We calculated the mean nearest-neighbour distances of 9 crystals of space group I-4m2 that contain silicon with AM05, using VASP, and collected the results in the table. You can get the mean atomic mass from the formula alone, without any calculation of the crystal.

| crystal | mean nearest-neighbour distance (Å) | mean atomic mass (u) |
|---|---|---|
| Hf2TiSiO8 | 1.779 | 46.74 |
| TiSiO4 | 1.799 | 23.32 |
| SiGe | 2.558 | 50.36 |
| VWMo2Si8 | 2.562 | 54.28 |
| TiWMo2Si8 | 2.598 | 54.02 |
| TaWMo2Si8 | 2.612 | 65.11 |
| NbWMo2Si8 | 2.614 | 57.78 |
| BaMgSi3 | 2.775 | 49.18 |
| SiPb | 2.873 | 117.64 |

Start with the extremes: the mean nearest-neighbour distance is largest for SiPb, at 2.873 Å, and smallest for Hf2TiSiO8, at 1.779 Å. In most cases a crystal with a higher mean atomic mass than another also has a larger mean nearest-neighbour distance. BaMgSi3 and VWMo2Si8 break the rule: VWMo2Si8 has a higher mean atomic mass (54.28 u against 49.18 u) and still a smaller mean nearest-neighbour distance (2.562 Å against 2.775 Å). Here a step down the group does not always shift the mean nearest-neighbour distance the same way: VWMo2Si8 2.562 Å, NbWMo2Si8 2.614 Å, TaWMo2Si8 2.612 Å.

Calculations like these do not tell us whether all of these crystals can be made. Some of them exist only on paper.